**Crystals that contain strontium and their maximum zone-centre phonon frequency without LO shift and volume per atom**

For 10 crystals that contain strontium I have computed the maximum zone-centre phonon frequency without LO shift and volume per atom with MACE-MPA-0, using MACE. The results are collected in the table below.

```json
[
  {"crystal": "Sr4ScNbS8", "structure": "C2/m", "max. phonon at Γ, no LO shift (cm⁻¹)": 392, "volume per atom (Å³)": 25.77},
  {"crystal": "Sr2Hf2SiCl5", "structure": "Immm", "max. phonon at Γ, no LO shift (cm⁻¹)": 380, "volume per atom (Å³)": 24.45},
  {"crystal": "BaSrCu2O4", "structure": "Amm2", "max. phonon at Γ, no LO shift (cm⁻¹)": 557, "volume per atom (Å³)": 15.96},
  {"crystal": "SrZrO3", "structure": "I4/mcm", "max. phonon at Γ, no LO shift (cm⁻¹)": 763, "volume per atom (Å³)": 14.42},
  {"crystal": "SrCaMoO4", "structure": "I4mm", "max. phonon at Γ, no LO shift (cm⁻¹)": 631, "volume per atom (Å³)": 14.22},
  {"crystal": "Ba2SrZrTi2O9", "structure": "Cmmm", "max. phonon at Γ, no LO shift (cm⁻¹)": 780, "volume per atom (Å³)": 13.62},
  {"crystal": "SrNbCrGeO6", "structure": "F-43m", "max. phonon at Γ, no LO shift (cm⁻¹)": 847, "volume per atom (Å³)": 12.72},
  {"crystal": "SrTiRuPbO6", "structure": "P4mm", "max. phonon at Γ, no LO shift (cm⁻¹)": 647, "volume per atom (Å³)": 12.57},
  {"crystal": "SrTi3O6", "structure": "R32", "max. phonon at Γ, no LO shift (cm⁻¹)": 644, "volume per atom (Å³)": 11.56},
  {"crystal": "SrMgB8", "structure": "Pmn2_1", "max. phonon at Γ, no LO shift (cm⁻¹)": 933, "volume per atom (Å³)": 9.96}
]
```

Of the crystals in the table, SrMgB8 has the highest maximum zone-centre phonon frequency without LO shift, 933 cm⁻¹, and Sr2Hf2SiCl5 the lowest, 380 cm⁻¹. By and large, volume per atom and maximum zone-centre phonon frequency without LO shift run against each other in this table. I note an exception in Ba2SrZrTi2O9 and SrTi3O6. Although Ba2SrZrTi2O9 has a larger volume per atom (13.62 Å³) than SrTi3O6 (11.56 Å³), its maximum zone-centre phonon frequency without LO shift of 780 cm⁻¹ is higher than the 644 cm⁻¹ found for SrTi3O6.